The table covers 16 point defects in crystals that contain indium. Each row gives substitution energy and change in volume per atom as calculated with r2SCAN, using VASP.

```
crystal     crystal structure                      defect  substitution energy (eV)  change in volume (%)
InH2F                  P4/mmm   S-doped, cell of 32 atoms                       4.3                 -1.06
CuInS2                  I-42d  As-doped, cell of 32 atoms                       2.7                  0.79
LiInSe2              I4_1/amd  Sb-doped, cell of 32 atoms                       2.4                  1.66
Al2In3P5                  R3m  Sn-doped, cell of 30 atoms                       1.9                  1.74
Ga2InP3                  P3m1  Ge-doped, cell of 24 atoms                       1.7                  1.17
GaIn3As4                 Amm2  Ge-doped, cell of 32 atoms                       1.4                  0.08
NaInSe2                  R-3m  Pb-doped, cell of 28 atoms                       1.2                  1.67
Al4GaInAs6               C222  Sb-doped, cell of 24 atoms                       0.9                  2.23
InSb              zinc blende  Hg-doped, cell of 32 atoms                       0.9                 -0.58
Ti3In                P6_3/mmc  Pb-doped, cell of 24 atoms                       0.2                  0.39
In2Au            antifluorite  Cd-doped, cell of 24 atoms                       0.1                 -0.12
InCuSe2                 I-42d  Mn-doped, cell of 32 atoms                      -0.1                  2.07
Al2GaInSb4               P222  Ti-doped, cell of 32 atoms                      -0.2                  0.80
InAlN2                   P3m1  Ga-doped, cell of 36 atoms                      -1.5                 -1.88
InN                  wurtzite   O-doped, cell of 36 atoms                      -2.5                  0.63
Al2GaIn3N6               P3m1  Sc-doped, cell of 36 atoms                      -3.7                 -0.56
```

The change in volume per atom tells you little about the substitution energy here. The two show no clear link in this table. The substitution energy ranges from -3.7 eV for Sc-doped Al2GaIn3N6 up to 4.3 eV for S-doped InH2F.